Below are 8 films that contain selenium with their ionisation energy, minimum direct gap and mean nearest-neighbour distance. All values are calculated, with HSE06 in VASP.

```
crystal           crystal structure   film  ionisation energy (eV)  minimum direct gap (eV)  mean nearest-neighbour distance (Å)
MgZnSe2(110)                  I-42d  8.2 Å                    6.65                    3.357                               2.4444
ZnAlAsSe(11-20)                 R3m  4.0 Å                    6.33                    3.357                               2.3824
AlCdAsSe(11-20)                 R3m  4.1 Å                    6.22                    3.087                               2.4293
Cu2SiSeS2(010)                 Imm2  5.5 Å                    5.46                    1.705                               2.1805
Ge2TeSe(11-20)                  R3m  8.2 Å                    5.18                    1.391                               2.6288
MgSnPbSe3(11-20)               P3m1  8.3 Å                    5.17                    2.180                               2.6833
Pb3TeSe2(110)                  P2/m  3.8 Å                    4.54                    0.807                               2.8211
Sc2SeC(11-20)                   R3m  5.6 Å                    4.10                    1.610                               2.2129
```

Where the ionisation energy is higher, the minimum direct gap tends to be larger too. I note Cu2SiSeS2(010) and MgSnPbSe3(11-20) as one departure from the rule. The ionisation energy of Cu2SiSeS2(010) (5.46 eV) is higher than that of MgSnPbSe3(11-20) (5.17 eV), and still its minimum direct gap, 1.705 eV, is smaller than 2.180 eV. No crystal here has an ionisation energy above that of MgZnSe2(110) (6.65 eV) or below that of Sc2SeC(11-20) (4.10 eV).